# Calculated density of states near the Fermi level and change in volume per atom of point defects in crystals that contain nitrogen

PBE calculations performed in the unnamed code provide the density of states near the Fermi level and change in volume per atom of the 11 point defects in crystals that contain nitrogen collected here.

```
crystal     crystal structure                      defect  DOS within 0.4 eV of the Fermi level (states/eV per atom)  change in volume (%)
HfN                 rock salt   B-doped, cell of 32 atoms                                                      0.299                   1.1
NbMoN2                   Pmm2                       25% C                                                      0.257                   0.8
WN                    WC type  Mn-doped, cell of 36 atoms                                                      0.484                  -0.4
TiNb5C3N3                  Cm                     11.1% O                                                      0.430                   0.1
Zr2Ti3N5                 R-3m                       20% O                                                      0.468                   1.1
TaNbCN                   Pmm2   B-doped, cell of 32 atoms                                                      0.567                   0.7
AlIn5Sb4N2                 Pm                      10% Ge                                                      0.231                  -0.7
HfTi2N3                  P2/m                     16.7% C                                                      0.396                   1.1
ZrHfN2                   C2/m                     6.25% C                                                      0.315                   0.5
Nb2CN                    R-3m                    12.5% Ti                                                      0.330                  -1.4
TaW2Mo2N5                P3m1   O-doped, cell of 40 atoms                                                      0.459                   0.9
```

A comparison of the change in volume per atom and density of states near the Fermi level columns reveals no consistent trend. B-doped TaNbCN and AlIn5Sb4N2 with 10% Ge mark the two ends of the density of states near the Fermi level range, at 0.567 states/eV per atom and 0.231 states/eV per atom respectively.